The table below collects the calculated lattice parameter b and lattice parameter c of 9 crystals of space group P-1 that contain cadmium, obtained with PBE in VASP.

| crystal | b (Å) | c (Å) |
|---|---|---|
| RbCdGeAs2 | 8.706 | 8.91 |
| Mg4MnTlCd | 7.284 | 8.08 |
| V2CdP4O14 | 7.042 | 7.92 |
| Ca3CdC4O12 | 6.659 | 8.45 |
| Cd2CoNiSb8 | 6.626 | 6.77 |
| CaCd3C4O12 | 6.619 | 8.30 |
| Mg10ZnCdO12 | 6.095 | 8.07 |
| ZnAl3GaCdO8 | 5.884 | 5.94 |
| ZnCdPt2F12 | 5.598 | 9.18 |

Within this set, knowing the lattice parameter c gives no clear indication of the lattice parameter b. Splitting the table, the 3 crystals that contain zinc average 5.859 Å in lattice parameter b, and the rest 7.156 Å.